A table of minimum optical phonon frequency and formation energy for crystals that contain cadmium

This table gives calculated values of minimum optical phonon frequency and formation energy for 16 crystals that contain cadmium. The calculations were done with MACE-MPA-0 in MACE.

```
crystal	structure	min. optical phonon at Γ (cm⁻¹)	formation energy (eV/atom)
MgCd2SnO4	P4mm	-142.1	-1.4070
Al2CdBi2	Cmmm	-25.9	0.2302
CdAu2SiSe4	I-4	-25.3	-0.2509
ZnCd2HgO4	P3m1	20.8	-0.9985
TaCd2SbAs4	Pmm2	32.4	0.0406
MgZn2CdSe4	Cm	38.9	-0.8206
Zn3CdTe2Se2	Pm	38.9	-0.5682
MgZn4CdO6	P3m1	39.1	-1.6785
Mg3Zn2CdO6	P3m1	45.4	-2.0654
CdCu2SiTe3Se	Cm	46.4	-0.2476
Mn2ZnCdS4	Pm	50.1	-0.6378
CdSnTe2	R-3m	50.7	-0.3251
Ti4AlCdC2	P-6m2	59.0	-0.6677
CdSiSeC	P3m1	61.1	0.4587
MgSc2In2CdO8	Pm	61.9	-2.3926
CaAlCd	P-62m	69.9	-0.2476
```

If you compare the minimum optical phonon frequency with the formation energy, you will not find any clear pattern here. In the table of phonon frequencies, a negative value stands for an imaginary frequency. An imaginary frequency tells us that the structure is not stable in this form.